## Summary: density and lattice parameter c of crystals of space group P2/m that contain molybdenum

For 12 crystals of space group P2/m that contain molybdenum I computed the density and lattice parameter c with PBEsol in SIESTA. The table gives the results.

| crystal | density (g/cm³) | c (Å) |
|---|---|---|
| NbMo | 9.6 | 7.8158 |
| TiMo2N3 | 8.0 | 7.5670 |
| VMoTe4 | 7.5 | 6.7002 |
| ZrHfMo2N4 | 9.9 | 5.7730 |
| HfNbMo2N4 | 10.3 | 5.7487 |
| Nb2Mo2CN3 | 8.7 | 5.4717 |
| Ta3Mo | 15.6 | 5.3514 |
| AlWMo2 | 10.9 | 5.2807 |
| NbMo3 | 10.0 | 5.2483 |
| W3Mo | 17.1 | 5.2256 |
| WMo3 | 12.6 | 5.2122 |
| HfCrMo2 | 11.3 | 5.1482 |

- In general, where the lattice parameter c is larger, the density tends to be lower.
- NbMo and VMoTe4 go against this. NbMo has the larger lattice parameter c of the two (7.8158 Å against 6.7002 Å), but its density of 9.6 g/cm³ is higher than the 7.5 g/cm³ of VMoTe4.
- Averaged over the 3 crystals that contain tungsten, the lattice parameter c is 5.2395 Å, against 6.0916 Å for the rest.
- Of all entries, NbMo shows the largest lattice parameter c, at 7.8158 Å, while the smallest lattice parameter c belongs to HfCrMo2, at 5.1482 Å.